Calculated ionisation energy and band gap for films with (10-11) faces

We calculated the ionisation energy and band gap of 18 films with (10-11) faces with PBE, using GPAW 26.7.0, and collect the values below.

<table>
<tr><th>crystal</th><th>crystal structure</th><th>film</th><th>ionisation energy (eV)</th><th>band gap (eV)</th></tr>
<tr><td>Al2O3(10-11)</td><td>R-3c</td><td>6.0 Å</td><td>8.11</td><td>4.78</td></tr>
<tr><td>Li3Bi(10-11)</td><td>P6_3/mmc</td><td>11.2 Å</td><td>3.26</td><td>0.62</td></tr>
<tr><td>TiO2(10-11)</td><td>P3_121</td><td>7.8 Å</td><td>7.87</td><td>3.37</td></tr>
<tr><td>BaMg2Sb2(10-11)</td><td>P-3m1</td><td>14.9 Å</td><td>4.60</td><td>0.80</td></tr>
<tr><td>CaZn2Sb2(10-11)</td><td>P-3m1</td><td>10.4 Å</td><td>4.09</td><td>0.46</td></tr>
<tr><td>GeO2(10-11)</td><td>P3_221</td><td>10.5 Å</td><td>7.59</td><td>0.97</td></tr>
<tr><td>In2S3(10-11)</td><td>R-3c</td><td>8.2 Å</td><td>6.73</td><td>1.45</td></tr>
<tr><td>BaCd2Sb2(10-11)</td><td>P-3m1</td><td>7.5 Å</td><td>3.78</td><td>0.67</td></tr>
<tr><td>NaSbO3(10-11)</td><td>R-3</td><td>9.0 Å</td><td>6.26</td><td>1.89</td></tr>
<tr><td>Si(10-11)</td><td>R-3</td><td>15.1 Å, H-capped</td><td>4.21</td><td>0.22</td></tr>
<tr><td>Sc2O3(10-11)</td><td>R-3c</td><td>4.4 Å</td><td>5.01</td><td>3.05</td></tr>
<tr><td>MgSiO3(10-11)</td><td>R-3</td><td>7.9 Å</td><td>5.51</td><td>3.12</td></tr>
<tr><td>In2O3(10-11)</td><td>R-3c</td><td>4.6 Å</td><td>5.86</td><td>1.06</td></tr>
<tr><td>C(10-11)</td><td>P6_3/mmc</td><td>6.8 Å, H-capped</td><td>3.52</td><td>2.67</td></tr>
<tr><td>BaAg2S2(10-11)</td><td>P-3m1</td><td>13.5 Å</td><td>4.78</td><td>0.91</td></tr>
<tr><td>ZnSnO3(10-11)</td><td>R-3</td><td>8.9 Å</td><td>6.84</td><td>1.27</td></tr>
<tr><td>BaCd2As2(10-11)</td><td>P-3m1</td><td>7.1 Å</td><td>3.65</td><td>0.67</td></tr>
<tr><td>Ge(10-11)</td><td>P6_3/mmc</td><td>14.0 Å, H-capped</td><td>4.35</td><td>0.49</td></tr>
</table>

As the band gap grows, the ionisation energy tends to grow with it, though not in every case. Compare Sc2O3(10-11) and GeO2(10-11): the band gap is 3.05 eV for Sc2O3(10-11) and 0.97 eV for GeO2(10-11), while the ionisation energy is 5.01 eV and 7.59 eV. Against the tendency, the ionisation energy of Sc2O3(10-11) is lower.

Al2O3(10-11) reaches the highest ionisation energy in the table (8.11 eV), while Li3Bi(10-11) has the lowest (3.26 eV). Averaged over the 8 crystals that contain oxygen, the ionisation energy is 6.63 eV. The remaining crystals average 4.30 eV.